This table gives calculated formation energies for 12 crystals that contain indium. The method is rev-vdW-DF2, and the calculations were done in Quantum ESPRESSO 7.5. The mean atomic mass comes from the formula alone, not from the calculations.

| crystal | structure | mean atomic mass (u) | formation energy (eV/atom) |
|---|---|---|---|
| GaIn2N3 | Cmcm | 56.90 | −0.001 |
| Ga7InTe3Se5 | P3m1 | 86.28 | −0.424 |
| GaInSeS | R3m | 73.89 | −0.562 |
| In2GeSb2Te7 | P3m1 | 119.92 | −0.170 |
| Al4In2AsN5 | P3m1 | 40.21 | −0.850 |
| In2TeSe | Pmn2_1 | 109.05 | −0.384 |
| Zn2In2S5 | R3m | 57.86 | −0.707 |
| InGeSbS4 | R3m | 62.49 | −0.431 |
| In3B3P2N4 | P3m1 | 41.24 | 0.076 |
| InGe2SbTe5 | R3m | 113.32 | −0.140 |
| InSbTe2Se | R3m | 114.15 | −0.248 |
| InGe2SbS5 | R3m | 60.24 | −0.409 |

Knowing the mean atomic mass of a crystal here says little about its formation energy. GaIn2N3 and Zn2In2S5 have nearly the same mean atomic mass, 56.90 u and 57.86 u, but clearly different formation energies: −0.001 eV/atom and −0.707 eV/atom. Of the crystals listed, 4 contain sulfur. Their mean formation energy is −0.527 eV/atom, while the remaining crystals average −0.268 eV/atom.